The density of states near the Fermi level and maximum atomic spin moment shown for these 10 crystals that contain cadmium are calculated values, obtained with PBE in VASP.

```
crystal             DOS within 0.2 eV of the Fermi level (states/eV per atom)  max. spin moment of an atom (μB)
ZnCdNiO3 (Imm2)                                                           0.2                              1.54
Mn2Cd2Te3Se (P3m1)                                                        0.3                              4.25
CdCu2O3 (I-4m2)                                                           0.4                              0.58
MnCdPI (P3m1)                                                             0.5                              3.72
CrCdTe2 (R3m)                                                             0.5                              3.68
CdFe4PbB4 (Cmmm)                                                          0.6                              1.16
Cd3CoAgPt3 (P4mm)                                                         0.7                              1.66
CdFeCo2 (P4/mmm)                                                          0.9                              2.66
Cd2Fe6CN (P4/mmm)                                                         1.0                              2.23
PrCdAu (P6_3/mmc)                                                         2.0                              2.10
```

Knowing the maximum atomic spin moment of a crystal here says little about its density of states near the Fermi level.